The table lists band gaps for 8 crystals that contain phosphorus, calculated with LDA in GPAW 26.7.0. Structural relaxation was carried out in advance with PBE, and the values were calculated for those structures. The mean atomic mass in the table comes from the formula of each crystal rather than from the calculations.

| crystal | structure | band gap (eV) | mean atomic mass (u) |
|---|---|---|---|
| Al2GaAs2P | Imm2 | 1.351 | 51 |
| GaRu2P | P2_1 | 0.000 | 76 |
| CoNiPCl | P3m1 | 0.000 | 46 |
| In2SbP | R3m | 0.000 | 96 |
| Al4Sb3P | Cm | 0.535 | 63 |
| GaIn2P3 | Imm2 | 0.460 | 65 |
| InBPN | P3m1 | 0.000 | 43 |
| Zn3P2 | P4_2/nmc | 0.185 | 52 |

- Al2GaAs2P and Zn3P2 have nearly the same mean atomic mass (51 u and 52 u), yet their band gaps differ clearly: 1.351 eV and 0.185 eV.
- No clear connection between mean atomic mass and band gap can be seen among these crystals.
- The 3 crystals that contain gallium have a mean band gap of 0.604 eV, compared with 0.144 eV for the others.